Band gaps of crystals of space group Fm-3m

Calculated values of band gaps for 12 crystals of space group Fm-3m follow. Method: HSE06@PBE. Program: GPAW. Before these calculations, each structure was relaxed with PBEsol. The mean atomic mass is taken from the formula, not from any calculation.

```
crystal	mean atomic mass (u)	band gap (eV)
Cs2GePbI6	130.71	1.172
Cs3Sb	130.12	1.541
Cs2ZrI6	124.27	2.909
Cs2TeBr6	96.98	2.588
Cs2PdBr6	94.63	1.613
Cs2LiInCl6	60.03	4.305
Cs2NaYCl6	59.04	6.737
Ba2OsH6	52.33	3.132
TaAlGe2O6	44.92	3.205
Mg2OsH6	27.21	4.584
K2SiF6	24.47	9.803
Li6MgCl8	23.30	7.562
```

The band gap ranges from 1.172 eV for Cs2GePbI6 to 9.803 eV for K2SiF6. Crystals with a larger band gap mostly have a lower mean atomic mass. The tendency fails for Cs2ZrI6 compared with Cs2PdBr6: band gap 2.909 eV against 1.613 eV, yet mean atomic mass 124.27 u against 94.63 u, so its mean atomic mass is higher despite its larger band gap. Likewise, the band gap of Cs2LiInCl6 is larger than that of Ba2OsH6 (4.305 eV against 3.132 eV), while its mean atomic mass is higher (60.03 u against 52.33 u). The 3 crystals that contain chlorine have a mean band gap of 6.201 eV, the others one of 3.394 eV.